### Table of minimum direct gaps for crystals of space group P2_1/m that contain oxygen

For 6 crystals of space group P2_1/m that contain oxygen, the minimum direct gaps were calculated with mBJ, using VASP 6.6.1, and are collected in the table below. All crystal structures had first been relaxed with PBE, and the calculations start from these. The mean atomic mass is not a result of the calculations. It follows directly from the chemical formula.

```
crystal   mean atomic mass (u)  minimum direct gap (eV)
ZrHfO4                    55.6                     5.42
TaNbO5                    50.6                     3.11
BaCNClO                   43.0                     6.88
LaBO3                     39.5                     4.33
BSbO3                     36.1                     5.20
CsAsH2O4                  34.2                     6.35
```

With 6.88 eV, the minimum direct gap of BaCNClO is the largest in the table. The minimum direct gap of TaNbO5, 3.11 eV, is the smallest. Comparing the minimum direct gap with the mean atomic mass, no clear pattern appears in these data.